### Calculated change in volume per atom, distance to the site's neighbours and substitution energy for nitrogen-doped crystals

We calculated the change in volume per atom, distance to the site's neighbours and substitution energy of 8 nitrogen-doped crystals with PBE+D3(BJ) in VASP 6.6.1, and the table collects the results.

| crystal | crystal structure | defect | change in volume (%) | mean distance to neighbours (Å) | substitution energy (eV) |
|---|---|---|---|---|---|
| Al2SeS | P-6m2 | N-doped, cell of 32 atoms | -3.707 | 1.879 | 1.62 |
| Mo2Se3S | P3m1 | N-doped, cell of 24 atoms | -1.196 | 2.003 | 1.90 |
| Ti2CO2 | I-4m2 | N-doped, cell of 25 atoms | -2.259 | 2.011 | -2.73 |
| Nb2Se3S | P3m1 | N-doped, cell of 24 atoms | -1.181 | 2.022 | 1.41 |
| WS2 | P6_3/mmc | N-doped, +2% biaxial strain in the (0001) plane, cell of 24 atoms | -0.632 | 2.027 | 1.78 |
| HfSnO4 | P-3m1 | N-doped, cell of 24 atoms | -0.041 | 2.130 | 4.58 |
| BiSe | P-3m1 | N-doped, cell of 36 atoms | -2.136 | 2.284 | 2.37 |
| Bi4Se3 | R-3m | N-doped, cell of 28 atoms | -2.449 | 2.291 | 2.46 |

Among these crystals, N-doped Ti2CO2 has the lowest substitution energy, -2.73 eV, while that of N-doped HfSnO4 is highest, 4.58 eV. The substitution energy and the distance to the site's neighbours tend to rise together: a higher substitution energy usually means a larger distance to the site's neighbours. The tendency does not hold for N-doped Al2SeS and N-doped Ti2CO2. Although N-doped Al2SeS has the higher substitution energy, 1.62 eV compared with -2.73 eV, its distance to the site's neighbours of 1.879 Å is smaller than the 2.011 Å of N-doped Ti2CO2. The defects are neutral, and their energies refer to atoms exchanged with the pure elements.